**Table of maximum zone-centre phonon frequency without LO shift, formation energy and minimum optical phonon frequency: crystals that contain gold**

Listed below are 10 crystals that contain gold together with their maximum zone-centre phonon frequency without LO shift, formation energy and minimum optical phonon frequency. The values come from MACE-MPA-0 calculations performed in MACE 0.3.16.

```
crystal            max. phonon at Γ, no LO shift (cm⁻¹)  formation energy (eV/atom)  min. optical phonon at Γ (cm⁻¹)
K2NbAuO4 (P-6m2)                                 800.70                       -1.54                          -159.33
Au6SbAsO8 (P23)                                  667.59                       -0.30                          -131.77
GaInAu2O4 (C2/m)                                 541.03                       -1.17                            44.06
HfAu4S4 (I-42m)                                  297.82                       -0.30                           -39.93
ZrAu4S4 (I-42m)                                  288.02                       -0.30                           -35.74
LiAuTe4 (P2/c)                                   268.32                       -0.29                            37.30
AlNi2Au (F-43m)                                  257.18                       -0.26                           113.43
K2MnAuCl6 (P-3m1)                                239.56                       -1.28                           -88.32
In2Ni3Au (I4mm)                                  203.54                       -0.04                            47.83
CuAg3Au8 (C222)                                  197.00                        0.12                           -43.36
```

- Of all entries, K2NbAuO4 shows the highest maximum zone-centre phonon frequency without LO shift (800.70 cm⁻¹). At the other end stands CuAg3Au8, with 197.00 cm⁻¹.
- Crystals with a higher maximum zone-centre phonon frequency without LO shift tend to have a lower formation energy, although the trend is not without exceptions.
- Au6SbAsO8 and K2MnAuCl6 run counter to this tendency. Au6SbAsO8 has the higher maximum zone-centre phonon frequency without LO shift of the two, 667.59 cm⁻¹ against 239.56 cm⁻¹, but a higher formation energy, -0.30 eV/atom against -1.28 eV/atom.
- For the 3 entries that contain oxygen, the maximum zone-centre phonon frequency without LO shift averages 669.77 cm⁻¹. The corresponding mean for the other entries is 250.21 cm⁻¹.

In the table of phonon frequencies, negative values denote imaginary frequencies. Where these appear, the structure is not stable in the form given.